The table below collects the density and elastic constant C13 for 18 crystals that contain gold, computed with PET-OMAD-S in UPET.

| crystal | density (g/cm³) | C13 (GPa) |
|---|---|---|
| LuAu2 (I4/mmm) | 16.2 | 81 |
| CdAu3Pb (P3m1) | 14.1 | 68 |
| InAg3Au3Sn (P-6m2) | 13.2 | 95 |
| InCuAu2Bi (P3m1) | 12.7 | 72 |
| MgAuPd6 (P4/mmm) | 11.9 | 149 |
| Au4BN2Cl (P4/mmm) | 11.6 | 98 |
| CuAu2Sn3 (P-3m1) | 10.7 | 63 |
| NbAuN2 (R-3m) | 10.1 | 154 |
| Cu3AuSn4 (P-6m2) | 9.3 | 58 |
| Li4Au2SnPb (R3m) | 9.0 | 31 |
| CuAg4AuSn6 (R-3) | 8.9 | 54 |
| SrAuO2 (P4/mmm) | 8.9 | 33 |
| SrCuAuGe2 (I-4m2) | 8.4 | 56 |
| Li4AlAu2Pb (R3m) | 8.4 | 33 |
| YAuO2 (P6_3/mmc) | 8.2 | 96 |
| RbAu3IN (P3m1) | 7.8 | 12 |
| RbAuTe (P6_3/mmc) | 6.9 | 12 |
| AuC6 (P6/mmm) | 5.1 | 18 |

Broadly, crystals with a higher elastic constant C13 also have a higher density, though not every pair follows this. One exception is NbAuN2 against CdAu3Pb: NbAuN2 has the higher elastic constant C13 (154 GPa against 68 GPa), yet its density is lower, 10.1 g/cm³ against 14.1 g/cm³. Similar elastic constant C13 doesn't mean similar density, as InAg3Au3Sn (95 GPa) and YAuO2 (96 GPa) show with a density of 13.2 g/cm³ and 8.2 g/cm³ respectively.